The table below lists the transverse speed of sound and minimum optical phonon frequency of 10 crystals of three elements, all of which were calculated with SevenNet-l3i5 in SevenNet.

| crystal | structure | transverse speed of sound (km/s) | min. optical phonon at Γ (cm⁻¹) |
|---|---|---|---|
| MgScGe | P6_3/mmc | 2.12 | -78.2 |
| CdSnO3 | R32 | 2.49 | 69.5 |
| Rh3Si2Se2 | R-3m | 2.56 | -124.4 |
| CoRhIr2 | C2/m | 2.57 | 82.0 |
| Hf2ZnO5 | Cmcm | 2.65 | 30.9 |
| VAlGe | Fdd2 | 3.09 | 104.8 |
| CoNi2Rh | C2/m | 3.15 | 106.5 |
| ZrNiO3 | R3c | 3.36 | 145.8 |
| ZrGeO4 | Pmn2_1 | 4.13 | 101.0 |
| TiCrN2 | Pmm2 | 4.87 | 165.3 |

Crystals with a higher minimum optical phonon frequency tend to have a higher transverse speed of sound as well, although the trend is not strict. An exception to the trend appears when CoNi2Rh is compared with ZrGeO4. The minimum optical phonon frequency of CoNi2Rh, 106.5 cm⁻¹, is higher than that of ZrGeO4, 101.0 cm⁻¹, and still its transverse speed of sound is lower, 3.15 km/s against 4.13 km/s. Of all the crystals listed, TiCrN2 shows the highest minimum optical phonon frequency (165.3 cm⁻¹) and Rh3Si2Se2 the lowest (-124.4 cm⁻¹). In the table of phonon frequencies that follows, a negative entry stands for an imaginary frequency. Where such a value occurs, the structure is not stable in the form in which it was computed.